### Maximum atomic spin moment and gap between filled and empty levels for a set of point defects in crystals that contain germanium

For 8 point defects in crystals that contain germanium, we calculated the maximum atomic spin moment and gap between filled and empty levels with PW91 in SIESTA, and the results are collected in the table below. Prior to these calculations, all structures were relaxed with PBE.

| crystal | crystal structure | defect | max. spin moment of an atom (μB) | gap between filled and empty levels (eV) |
|---|---|---|---|---|
| SiGeO4 | C222_1 | 12.5% N | 0.76 | 1.08 |
| Mg2SiGeN4 | Pc | C-doped, cell of 32 atoms | 0.67 | 0.84 |
| Ge3N4 | P31c | N interstitial, cell of 29 atoms | 0.47 | 0.79 |
| Ge2N2O | Cmc2_1 | N vacancy, cell of 29 atoms | 0.24 | 0.19 |
| Si5GeN8 | R-3m | Sb-doped, cell of 56 atoms | 0.22 | 0.00 |
| Sc2ZnGeO6 | R3 | 4.17% F | 0.34 | 0.13 |
| CdCu2GeS4 | Pmn2_1 | Cl-doped, cell of 32 atoms | 0.25 | 0.00 |
| Rb2GeS3 | C2/m | 16.7% N | 0.89 | 0.44 |

Across the table, gap between filled and empty levels and maximum atomic spin moment broadly rise together. For C-doped Mg2SiGeN4 and Rb2GeS3 with 16.7% N, the trend does not hold: the gap between filled and empty levels is 0.84 eV for C-doped Mg2SiGeN4 and 0.44 eV for Rb2GeS3 with 16.7% N, whereas the maximum atomic spin moment is 0.67 μB and 0.89 μB, respectively, so the maximum atomic spin moment of C-doped Mg2SiGeN4 is smaller.